This page gives calculated volume per atom, density, density of states near the Fermi level and formation energy for 13 crystals that contain nitrogen. The calculations were done in VASP at the PBEsol level.

```
crystal	structure	volume per atom (Å³)	density (g/cm³)	DOS within 0.2 eV of the Fermi level (states/eV per atom)	formation energy (eV/atom)
Cu2NCl	P3m1	14.087	5.203	0.9	0.256
AlGaSbN	Pmm2	18.224	5.295	0.3	-0.185
Sr2GaAsN4	P4mm	14.060	5.550	0.3	-0.424
V2Ni2N	P4/mmm	10.771	7.193	1.1	-0.470
Nb3V2CN4	Immm	9.836	7.574	0.5	-1.081
Nb4VN5	I4/mmm	10.162	8.050	0.6	-1.196
ZrHfTi2N4	P4/mmm	10.578	8.271	0.4	-1.909
In3Cu3Bi2N2	P4mm	18.755	8.686	0.4	0.379
ZrHfCN	P2_1/m	12.042	10.195	0.3	-1.531
TaNbRuN3	Amm2	10.566	10.921	0.4	-0.724
ZrWN	P3m1	13.734	11.650	0.3	-0.778
Ta2W2MoN5	C2	10.278	14.469	0.4	-0.780
Hf2W3N5	R-3m	10.544	15.411	0.5	-0.758
```

The largest volume per atom in the table belongs to In3Cu3Bi2N2 (18.755 Å³), the smallest volume per atom to Nb3V2CN4 (9.836 Å³). There is a rough trend that the volume per atom is larger where the formation energy is higher. Hf2W3N5 and ZrHfCN go the other way. Although the formation energy of Hf2W3N5 (−0.758 eV/atom) is higher than that of ZrHfCN (−1.531 eV/atom), the volume per atom of Hf2W3N5 (10.544 Å³) is smaller than that of ZrHfCN (12.042 Å³).